We ran SevenNet-l3i5 calculations in SevenNet 0.13.0 for 7 sulfur-doped crystals. The table shows the resulting substitution energy and change in volume per atom.

| crystal | crystal structure | defect | substitution energy (eV) | change in volume (%) |
|---|---|---|---|---|
| NaF | rock salt | S-doped, cell of 32 atoms | 5.7 | 5.80 |
| GdTaO4 | C2/c | S-doped, cell of 24 atoms | 4.1 | 6.34 |
| BN | wurtzite | S-doped, cell of 36 atoms | 4.0 | 3.46 |
| K2NaCl3 | P-3m1 | S-doped, cell of 24 atoms | 3.2 | 1.23 |
| La5Sn3O | I4/mcm | S-doped, cell of 36 atoms | 2.9 | 1.36 |
| B3PC6N2 | P1 | S-doped, cell of 48 atoms | 2.1 | 2.73 |
| Na6ZnSe4 | P6_3mc | S-doped, cell of 44 atoms | -0.1 | -0.68 |

Of all crystals in the table, S-doped GdTaO4 has the largest change in volume per atom (6.34 %). S-doped Na6ZnSe4 has the smallest change in volume per atom (-0.68 %). Compare the substitution energy and change in volume per atom columns. Mostly, where the substitution energy is higher, the change in volume per atom is larger too. Take S-doped K2NaCl3 and S-doped B3PC6N2. The substitution energy of S-doped K2NaCl3 is higher (3.2 eV vs. 2.1 eV), but its change in volume per atom is smaller (1.23 % vs. 2.73 %). This goes against the trend.

We treat neutral defects only. The energies assume exchange of atoms with the pure elements.